The table lists the maximum atomic spin moments of 15 crystals that contain iron, calculated with r2SCAN in VASP. Before these calculations, the structures were relaxed with PBE+U. Unlike the other values, the mean atomic mass comes directly from the formula.

\begin{tabular}{lrrr}
\hline
crystal & structure & max. spin moment of an atom (μB) & mean atomic mass (u) \\
\hline
FeCo2As2O9 & I4cm & 3.36 & 33.40 \\
Li5Fe2Ni3O10 & P-1 & 3.40 & 24.12 \\
Rb2FeP2O7 & P-42\_1m & 3.63 & 33.39 \\
SrFe2As2O8 & R-3 & 3.66 & 36.70 \\
K3Fe2F7 & I4/mmm & 3.67 & 30.16 \\
FeMoPb2O6 & C2/m & 3.99 & 66.22 \\
InFeCo4O7 & P6\_3/mmc & 4.04 & 39.88 \\
Fe11CuO16 & C2 & 4.04 & 33.35 \\
Cr3Fe9O16 & Pmm2 & 4.04 & 32.66 \\
SrFe2Si2O8 & P-3 & 4.08 & 29.50 \\
In3FeO6 & Pc & 4.12 & 49.63 \\
MnZn2Fe3O8 & C2/m & 4.12 & 34.37 \\
Ba2TaFeO6 & Fm-3m & 4.13 & 60.74 \\
FeAg5F8 & R-3m & 4.26 & 53.37 \\
LiMgFeF6 & P-31c & 4.30 & 22.34 \\
\hline
\end{tabular}

LiMgFeF6 has the largest maximum atomic spin moment in the table (4.30 μB), and FeCo2As2O9 has the smallest maximum atomic spin moment (3.36 μB). The table shows no clear relation between mean atomic mass and maximum atomic spin moment. The mean atomic mass hardly separates FeCo2As2O9 (33.40 u) from Fe11CuO16 (33.35 u), while the maximum atomic spin moment does, with 3.36 μB against 4.04 μB.